### Tantalum-doped crystals that contain sulfur: distance to the site's neighbours and change in volume per atom from calculation

Each of the 10 tantalum-doped crystals that contain sulfur in this table has its distance to the site's neighbours and change in volume per atom from an r2SCAN+rVV10 calculation run in the unnamed code.

| crystal | crystal structure | defect | mean distance to neighbours (Å) | change in volume (%) |
|---|---|---|---|---|
| ZrHf3S8 | P-3m1 | Ta-doped, cell of 36 atoms | 2.4873 | -1.25 |
| Cu2ZnSnS4 | I-4 | Ta-doped, cell of 32 atoms | 2.3445 | -0.66 |
| TiSnSe2S2 | P3m1 | Ta-doped, cell of 24 atoms | 2.5382 | -0.22 |
| NbWSe3S | Pmm2 | Ta-doped, cell of 24 atoms | 2.5046 | -0.05 |
| HfNbS4 | P-3m1 | Ta-doped, cell of 24 atoms | 2.4847 | -0.02 |
| NbWS4 | P-6m2 | Ta-doped, cell of 24 atoms | 2.4448 | 0.15 |
| Mo4Te4Se3S | P3m1 | Ta-doped, cell of 48 atoms | 2.7537 | 0.49 |
| Sb2S3 | Pnma | Ta-doped, cell of 40 atoms | 2.4372 | 0.74 |
| ZnS | wurtzite | Ta-doped, cell of 36 atoms | 2.4198 | 1.47 |
| VPt3S8 | P-3m1 | Ta-doped, cell of 36 atoms | 2.4631 | 2.17 |

There is no obvious trend linking distance to the site's neighbours to change in volume per atom among these crystals. No other crystal in the table reaches the change in volume per atom of Ta-doped VPt3S8, 2.17 %, and none falls below that of Ta-doped ZrHf3S8, -1.25 %.